### Calculated minimum direct gap, electron affinity and ionisation energy of films with (111) faces

This table holds calculated minimum direct gap, electron affinity and ionisation energy for 10 films with (111) faces. The calculations used PBE as implemented in Quantum ESPRESSO.

| crystal | crystal structure | film | minimum direct gap (eV) | electron affinity (eV) | ionisation energy (eV) |
|---|---|---|---|---|---|
| Rb2S(111) | – | 9 Å, Rb at the surface | 1.893 | 1.2 | 2.9 |
| C(111) | diamond | 18.6 Å, H-capped | 2.594 | 0.9 | 3.5 |
| SrH2(111) | fluorite | 6.8 Å | 3.200 | 2.2 | 4.4 |
| Ge(111) | diamond | 6.7 Å, H-capped | 0.562 | 4.1 | 4.7 |
| Si(111) | diamond | 15.7 Å, H-capped | 1.602 | 3.8 | 4.8 |
| Sr3H4Br2(111) | – | 10 Å, Br at the surface | 3.325 | 4.6 | 6.6 |
| BaCl2(111) | fluorite | 4.3 Å | 5.131 | 2.0 | 7.0 |
| BaF2(111) | fluorite | 14.4 Å | 6.127 | 1.1 | 7.2 |
| SrF2(111) | fluorite | 6.8 Å | 6.369 | 1.4 | 7.7 |
| CaF2(111) | fluorite | 6.4 Å | 6.719 | 1.5 | 8.0 |

Where the ionisation energy is higher, the minimum direct gap is usually larger too. Ge(111) has a higher ionisation energy than Rb2S(111) (4.7 eV against 2.9 eV). Its minimum direct gap is nevertheless smaller: 0.562 eV against 1.893 eV. CaF2(111) has the largest minimum direct gap in the table (6.719 eV), and Ge(111) has the smallest minimum direct gap (0.562 eV).